# Calculated lattice parameter a and formation energy of crystals of space group Pm-3m that contain silver

For 8 crystals of space group Pm-3m that contain silver, we calculated the lattice parameter a and formation energy with LDA, using VASP. The results are collected in the table below. The mean atomic mass needs no calculation, since it follows from the chemical formula alone.

| crystal | a (Å) | formation energy (eV/atom) | mean atomic mass (u) |
|---|---|---|---|
| Sc8Al4Cu3Ag | 6.577 | −0.35 | 48 |
| Sc8Al4CuAg3 | 6.662 | −0.37 | 53 |
| Al8NiAg7 | 6.224 | −0.09 | 64 |
| RbAg3Cl4 | 5.616 | −0.76 | 69 |
| ScAg3C | 4.257 | 0.55 | 76 |
| Li2AgBi | 6.583 | −0.30 | 83 |
| YAg3C | 4.342 | 0.51 | 85 |
| HfAg3C | 4.252 | 0.88 | 103 |

The lattice parameter a and the formation energy broadly move in opposite directions: a larger lattice parameter a usually goes with a lower formation energy. Compared with RbAg3Cl4, Li2AgBi has a larger lattice parameter a (6.583 Å versus 5.616 Å) but a formation energy that is higher (−0.30 eV/atom versus −0.76 eV/atom), contrary to the general tendency.

The values of the lattice parameter a span a range between HfAg3C, at 4.252 Å, and Sc8Al4CuAg3, at 6.662 Å. Taking only the 3 crystals that contain carbon, the mean lattice parameter a comes to 4.284 Å. Over all other entries it is 6.332 Å.